Density and minimum optical phonon frequency of crystals of space group R-3m that contain platinum

For 6 crystals of space group R-3m that contain platinum, the density and minimum optical phonon frequency given below were obtained from PBE calculations performed in SIESTA.

| crystal | density (g/cm³) | min. optical phonon at Γ (cm⁻¹) |
|---|---|---|
| CuPt | 15.3 | 100.7 |
| Ca3CdPt3Pb | 9.0 | −86.9 |
| TiPtN2 | 10.5 | −349.8 |
| Mg2ZnPt3 | 11.4 | −25.2 |
| AuPt | 19.4 | 56.9 |
| PdPt4 | 19.0 | 37.3 |

The data show a tendency for the minimum optical phonon frequency to be higher in crystals whose density is higher. TiPtN2 and Ca3CdPt3Pb depart from this tendency. TiPtN2 has the higher density (10.5 g/cm³ against 9.0 g/cm³), yet its minimum optical phonon frequency (−349.8 cm⁻¹) is lower than that of Ca3CdPt3Pb (−86.9 cm⁻¹). With 19.4 g/cm³, AuPt shows the highest density of the crystals listed, whereas Ca3CdPt3Pb shows the lowest density, 9.0 g/cm³. Calculated volumes at the PBE level are usually slightly larger than measured, and the densities are accordingly slightly too low. Imaginary phonon frequencies are listed in the table as negative values. Each such entry indicates that the structure is not stable in this form.